Using r2SCAN in VASP, we calculated the lattice parameter b and density of 6 crystals of space group Pccn, and the results are collected in the table below.

```
crystal    b (Å)  density (g/cm³)
SiO2      8.0652              2.4
GeO2      8.7724              3.6
SnO2     10.0248              4.6
Y2O3     12.2433              5.1
Sb2O3    12.4089              5.8
Bi2O3    12.6486              8.6
```

For density, Bi2O3 sits at the upper end of the table with 8.6 g/cm³ and SiO2 at the lower end with 2.4 g/cm³. Sorting the crystals by density puts them in exactly the same order as sorting them by lattice parameter b, with no exceptions. Moving one element down its group, the density rises at every step: SiO2 2.4 g/cm³, GeO2 3.6 g/cm³, SnO2 4.6 g/cm³.